Table: lattice parameter b, density and lattice parameter a for crystals of space group P-1 that contain arsenic

Here are the calculated lattice parameter b, density and lattice parameter a for 6 crystals of space group P-1 that contain arsenic, obtained with SevenNet-0 in SevenNet.

```
crystal        b (Å)  density (g/cm³)   a (Å)
MgAs2H4O8       8.38            2.700  5.5610
LaMnCrIr2As12   7.39            8.047  7.4158
CaAs2H4O8       7.99            3.073  5.7665
LaMnFeIr2As12   7.34            8.235  7.3581
LaMnCuIr2As12   7.44            8.092  7.3612
SrAs2H4O8       8.11            3.306  5.9808
```

Of the crystals in the table, LaMnCrIr2As12 has the largest lattice parameter a, 7.4158 Å, and MgAs2H4O8 the smallest lattice parameter a, 5.5610 Å. As a tendency, a larger lattice parameter a goes with a smaller lattice parameter b. LaMnCrIr2As12 and LaMnFeIr2As12 go against this. The lattice parameter a of LaMnCrIr2As12 is larger (7.4158 Å against 7.3581 Å), but its lattice parameter b is larger (7.39 Å against 7.34 Å). Averaged over the 3 crystals that contain lanthanum, the lattice parameter a is 7.3784 Å, against 5.7694 Å for the rest. The lattice parameter a increases step by step along MgAs2H4O8 5.5610 Å, CaAs2H4O8 5.7665 Å, SrAs2H4O8 5.9808 Å, where only one element moves down a group.